Calculated substitution energy and density of states near the Fermi level of point defects in crystals that contain tin

For 17 point defects in crystals that contain tin, the following table gives the substitution energy and density of states near the Fermi level. All values were calculated with PBEsol, using SIESTA.

| crystal | crystal structure | defect | substitution energy (eV) | DOS within 0.4 eV of the Fermi level (states/eV per atom) |
|---|---|---|---|---|
| In2Au2SnSb | Pmm2 | Zn-doped, cell of 24 atoms | 0.3 | 0.368 |
| Rh2Sn | Pnma | Ga-doped, cell of 24 atoms | -0.2 | 0.741 |
| Si4Ge5Sn | R3m | B-doped, cell of 30 atoms | 0.9 | 0.088 |
| Cd2SnSeS2 | I4mm | Al-doped, cell of 30 atoms | -1.2 | 0.086 |
| Si4SnC | P3m1 | O-doped, −1.6% biaxial strain in the (0001) plane, cell of 24 atoms | -3.2 | 0.227 |
| Ge2SnC | R3m | Ga-doped, cell of 28 atoms | 0.1 | 0.104 |
| NiCu2SnSe4 | I-4 | Ga-doped, cell of 32 atoms | -0.5 | 0.623 |
| SnTe2 | Pa-3 | As-doped, cell of 24 atoms | 0.0 | 0.291 |
| SnP | rock salt | Al-doped, cell of 32 atoms | -0.3 | 0.321 |
| Ge7SnC4 | Cm | Al-doped, cell of 36 atoms | -1.1 | 0.101 |
| Si2GeSn | P3m1 | Sb-doped, cell of 36 atoms | 0.4 | 0.139 |
| AuSn4 | C2/c | Sb-doped, cell of 30 atoms | 0.2 | 0.404 |
| La3Ag4Sn4 | Immm | Sr-doped, cell of 33 atoms | 0.4 | 0.313 |
| SnGeSiC | R3m | N-doped, cell of 28 atoms | -1.1 | 0.127 |
| TaSn3Se8 | – | Sb-doped, sheet, cell of 24 atoms | 0.1 | 0.194 |
| Si3Ge2SnC2 | R3m | Ga-doped, cell of 32 atoms | -0.9 | 0.132 |
| Ca2SnPCl3 | P4/mmm | S-doped, cell of 28 atoms | -1.1 | 0.159 |

Looking down the column for density of states near the Fermi level, we find the highest value for Ga-doped Rh2Sn (0.741 states/eV per atom) and the lowest for Al-doped Cd2SnSeS2 (0.086 states/eV per atom). The substitution energy and the density of states near the Fermi level of these crystals do not appear to be related in any clear way. Dividing the table into the 6 crystals that contain germanium and those that do not gives mean density of states near the Fermi level values of 0.115 states/eV per atom and 0.339 states/eV per atom respectively. These are neutral defects, and the energies quoted assume that atoms are exchanged with the pure elements.